11 crystals that contain tin listed. Their minimum direct gap and effective electron mass were calculated with RPBE, run in SIESTA 5.4.2. Geometry came from an earlier relaxation with PBEsol, not with the method used here.

| crystal | structure | minimum direct gap (eV) | electron mass (mₑ) |
|---|---|---|---|
| Sr2HfSnO6 | P4/mmm | 3.738 | 0.356 |
| Ca2HfSnO6 | Pmm2 | 3.355 | 0.389 |
| HfSnPb2O6 | Pmm2 | 2.836 | 0.353 |
| ZrTi2SnO8 | Pmm2 | 2.370 | 0.972 |
| SnSiO4 | I4_1/amd | 2.167 | 0.314 |
| TiSnPb2O6 | P4mm | 2.106 | 0.793 |
| BaCaSn2O6 | Imm2 | 1.799 | 0.337 |
| SrCaSn2O6 | P4/mmm | 1.526 | 0.205 |
| Si2GeSn3N8 | Pm | 1.451 | 0.261 |
| Sn3N4 | I-43d | 0.511 | 0.134 |
| BaAl2SnO6 | R32 | 0.416 | 0.216 |

For effective electron mass, ZrTi2SnO8 is at the top with 0.972 mₑ and Sn3N4 at the bottom with 0.134 mₑ. Sorting by effective electron mass roughly sorts by minimum direct gap too. A larger effective electron mass mostly goes with a larger minimum direct gap. Compare ZrTi2SnO8 and Sr2HfSnO6. ZrTi2SnO8 has the larger effective electron mass, 0.972 mₑ against 0.356 mₑ. But its minimum direct gap is smaller, 2.370 eV against 3.738 eV.